## Computed bulk modulus, shear modulus, transverse speed of sound and Poisson's ratio for crystals of space group P-6m2

The following table summarizes the bulk modulus, shear modulus, transverse speed of sound and Poisson's ratio calculated for 20 crystals of space group P-6m2, where every calculation used PBEsol in the unnamed code.

| crystal | bulk modulus (GPa) | shear modulus (GPa) | transverse speed of sound (km/s) | Poisson's ratio |
|---|---|---|---|---|
| NbMo3N4 | 369.0 | 235.10 | 5.1 | 0.236 |
| Ta2WN3 | 375.7 | 210.21 | 3.7 | 0.264 |
| HfNb5N6 | 329.5 | 203.15 | 4.6 | 0.244 |
| Nb4MoC2N3 | 333.4 | 203.07 | 4.9 | 0.247 |
| TiTaN2 | 324.2 | 180.42 | 4.1 | 0.265 |
| NiRu5 | 320.4 | 175.36 | 3.8 | 0.269 |
| TaRh6Mo | 299.7 | 155.06 | 3.4 | 0.279 |
| TiTaCN | 281.8 | 119.42 | 3.4 | 0.314 |
| Zr4AlSiN2 | 162.3 | 97.50 | 4.0 | 0.250 |
| TaRuGe | 239.3 | 94.51 | 2.7 | 0.326 |
| ZrNbRuC | 221.9 | 87.15 | 3.2 | 0.326 |
| NbVRuC | 262.8 | 78.96 | 3.0 | 0.363 |
| Hf4BiAsP2 | 134.0 | 76.81 | 2.6 | 0.259 |
| TiAl2Rh | 138.2 | 75.61 | 3.7 | 0.269 |
| Y2GaInO6 | 163.0 | 64.42 | 3.3 | 0.325 |
| HfAlC2 | 167.6 | 62.63 | 2.9 | 0.334 |
| ThLuAl6 | 85.2 | 47.80 | 2.8 | 0.264 |
| In2Ni3Pd | 135.3 | 44.69 | 2.2 | 0.351 |
| Mg2TeSe | 55.9 | 26.48 | 2.4 | 0.295 |
| RbPb2AsBr2 | 30.2 | 13.40 | 1.5 | 0.307 |

The highest Poisson's ratio in the table is found for NbVRuC, at 0.363, and the lowest for NbMo3N4, at 0.236. Across the table, the transverse speed of sound generally runs opposite to the Poisson's ratio: where the Poisson's ratio is higher, the transverse speed of sound is usually lower. For TiTaCN and Hf4BiAsP2 the tendency does not hold. With 0.314, the Poisson's ratio of TiTaCN is higher than the 0.259 of Hf4BiAsP2, yet its transverse speed of sound, 3.4 km/s, is higher than 2.6 km/s. Another case of this kind is NbVRuC, whose Poisson's ratio of 0.363 exceeds the 0.307 of RbPb2AsBr2, yet whose transverse speed of sound of 3.0 km/s is higher than the corresponding 1.5 km/s.